The table lists the minimum direct gap, electron affinity and ionisation energy of 6 sheets that contain antimony, calculated with PBE+D3 in SIESTA. The crystal structures used here had been relaxed beforehand with PBE+D3(BJ).

\begin{tabular}{lrrrr}
\hline
crystal & form & minimum direct gap (eV) & electron affinity (eV) & ionisation energy (eV) \\
\hline
BiSb3Te6 & 2 layers & 0.51 & 4.2 & 4.66 \\
Bi4Sb2Te9 & single layer & 1.15 & 4.2 & 5.13 \\
BiSbTe2Se & single layer & 1.13 & 4.2 & 5.04 \\
BiSbTe3 & 2 layers & 0.54 & 4.3 & 4.80 \\
Bi5SbTe8Se & 2 layers & 0.59 & 4.4 & 4.91 \\
MgSbSe3 & 2 layers & 1.12 & 5.0 & 5.99 \\
\hline
\end{tabular}

A tendency is seen for the ionisation energy to be higher where the minimum direct gap is larger. One deviation is found for Bi4Sb2Te9 and MgSbSe3. The minimum direct gap is 1.15 eV for Bi4Sb2Te9 and 1.12 eV for MgSbSe3, while the ionisation energy is 5.13 eV and 5.99 eV, so the ionisation energy of Bi4Sb2Te9 is lower despite its larger minimum direct gap. Of all entries, Bi4Sb2Te9 has the largest minimum direct gap, at 1.15 eV, and BiSb3Te6 the smallest, at 0.51 eV.